Here we compare 9 crystals of space group R-3m that contain nitrogen in terms of their Fermi velocity and density of states near the Fermi level. The values were computed with LAK, using VASP. These calculations start from structures previously relaxed with PBEsol. Unlike the other columns, the mean atomic mass is not calculated but read off from the formula.

```
crystal,mean atomic mass (u),mean Fermi velocity (×10⁵ m/s),DOS within 0.2 eV of the Fermi level (states/eV per atom)
VMoN2,43.73,4.1,0.79
Fe2NF,36.17,3.0,0.57
ZrMoN2,53.80,4.9,0.50
TiMoN2,42.96,5.6,0.48
TaCrN2,65.24,5.0,0.47
NbCrN2,43.23,4.5,0.45
CrMoN2,43.99,4.9,0.41
Zr2CN,52.12,8.8,0.23
Hf2CN,95.75,9.8,0.20
```

As a rule, crystals with a higher Fermi velocity tend to have a lower density of states near the Fermi level, though the tendency is not strict. Compare TiMoN2 with CrMoN2. Although TiMoN2 has the higher Fermi velocity (5.6 ×10⁵ m/s versus 4.9 ×10⁵ m/s), its density of states near the Fermi level of 0.48 states/eV per atom is higher than that of CrMoN2, which is 0.41 states/eV per atom. Of the crystals in the table, Hf2CN has the highest Fermi velocity, at 9.8 ×10⁵ m/s, and Fe2NF the lowest, at 3.0 ×10⁵ m/s.